Values of density of states near the Fermi level and mean nearest-neighbour distance calculated for crystals of three elements

The density of states near the Fermi level and mean nearest-neighbour distance reported here for 7 crystals of three elements are calculated values. They were obtained with VASP 6.6.1, using PBE+D3(BJ).

```
crystal,DOS within 0.2 eV of the Fermi level (states/eV per atom),mean nearest-neighbour distance (Å)
Zn2SbBr (R3m),0.14,2.60
NbPCl (P-6m2),0.49,2.50
TiTaS4 (P-6m2),0.50,2.45
AsHSe3 (R-3),0.49,2.16
Ga2PN (P-6m2),0.06,2.11
ZnCu3O4 (P4mm),0.38,1.96
CuSiN2 (P-6m2),0.26,1.78
```

Of the crystals listed, TiTaS4 has the highest density of states near the Fermi level (0.50 states/eV per atom) and Ga2PN the lowest density of states near the Fermi level (0.06 states/eV per atom). Within this set, the densities of states near the Fermi level and mean nearest-neighbour distances show no evident correlation.